The table below lists the band gaps of 12 crystals that contain sulfur, as calculated with HSE06@PBE in GPAW 26.7.0. Structural relaxation had been carried out in advance with PBE, and the resulting geometries were used as given. The column for mean atomic mass requires no calculation, since it is determined by the formula. Whether every one of these crystals can be prepared is not shown by calculations of this kind, and some exist only on paper.

| crystal | structure | band gap (eV) | mean atomic mass (u) |
|---|---|---|---|
| RbLiS2 | P3m1 | 2.184 | 39.1 |
| LiAuS | Fddd | 2.143 | 78.7 |
| K2CdAu4S4 | Ibam | 2.874 | 100.6 |
| Na3AsS4 | P-42_1c | 2.536 | 34.0 |
| SrMgS2 | R-3m | 3.711 | 44.0 |
| Pb6SeS5 | P2/m | 0.806 | 123.5 |
| Mg3Se2S | P3m1 | 3.499 | 43.8 |
| Tl9Sb2AsS9 | P3m1 | 2.093 | 116.5 |
| Pb2SeS | R3m | 1.157 | 131.4 |
| Pb2SeS | Fd-3m | 0.806 | 131.4 |
| Ca4Se3SO12 | Pm | 5.330 | 31.1 |
| AlGa3S6 | Cm | 2.036 | 42.9 |

Averaged over the 3 crystals that contain lead, the band gap is 0.923 eV. For the remaining crystals the mean is 2.934 eV. The table shows a tendency for the mean atomic mass to decrease as the band gap increases, though not without exceptions. K2CdAu4S4 and AlGa3S6 form an exception: the larger band gap belongs to K2CdAu4S4 (2.874 eV, compared with 2.036 eV), whereas its mean atomic mass (100.6 u) is higher than that of AlGa3S6 (42.9 u).